# Density and volume per atom for a set of crystals of space group R-3c that contain oxygen

The table below lists the density and volume per atom of 11 crystals of space group R-3c that contain oxygen, as calculated with MACE-MPA-0 in MACE 0.3.16. The mean atomic mass given in the table is not a result of the calculations but follows directly from the formula.

```
crystal    density (g/cm³)  mean atomic mass (u)  volume per atom (Å³)
TaHO3                 8.29                 45.99                   9.2
Rh2O3                 7.71                 50.76                  10.9
Na2Ta4O11             7.50                 55.63                  12.3
CuBiO3                7.44                 64.10                  14.3
TlBO3                 7.24                 52.64                  12.1
LaCuO3                7.03                 50.09                  11.8
LaGaO3                7.03                 51.33                  12.1
LaCoO3                6.82                 49.17                  12.0
Sr4PdO6               5.48                 50.26                  15.2
AlGaO3                5.07                 28.94                   9.5
ScTiO3                4.27                 28.16                  10.9
```

Within this set, the largest volume per atom belongs to Sr4PdO6 (15.2 Å³), while the smallest volume per atom is found for TaHO3 (9.2 Å³). Crystals with a larger volume per atom tend, on the whole, to have a higher mean atomic mass as well. One departure concerns Sr4PdO6 and TlBO3. With a volume per atom of 15.2 Å³, Sr4PdO6 exceeds TlBO3 (12.1 Å³), while its mean atomic mass, at 50.26 u, is lower than that of TlBO3, at 52.64 u.